Formation energy and band gap of crystals that contain strontium

Let me start with what is in the table: 8 crystals that contain strontium and their formation energy and band gap, each value from a GPAW 26.7.0 calculation with LDA.

\begin{tabular}{lrrr}
\hline
crystal & structure & formation energy (eV/atom) & band gap (eV) \\
\hline
BaSrZr2O6 & P4/mmm & -3.6639 & 3.2 \\
Sr2ZrTiO6 & P4mm & -3.5810 & 2.6 \\
BaSrFeH6 & F-43m & -0.6535 & 1.0 \\
Sr2TiMnO6 & Fm-3m & -3.0876 & 0.5 \\
SrIn2 & P6/mmm & -0.4997 & 0.0 \\
SrNb2SnO6 & P4/mmm & -2.7574 & 0.0 \\
Sr2TiMnS6 & Fm-3m & -1.3969 & 0.0 \\
SrGe2 & P6/mmm & -0.4970 & 0.0 \\
\hline
\end{tabular}

On average, the 4 crystals that contain oxygen come to a band gap of 1.6 eV, while the remaining crystals average 0.2 eV. Most of the time, the crystal with the larger band gap is the one with the lower formation energy. Not every pair fits. With 1.0 eV, BaSrFeH6 has a larger band gap than SrNb2SnO6 (0.0 eV), and still its formation energy of -0.6535 eV/atom is higher than that of SrNb2SnO6, -2.7574 eV/atom.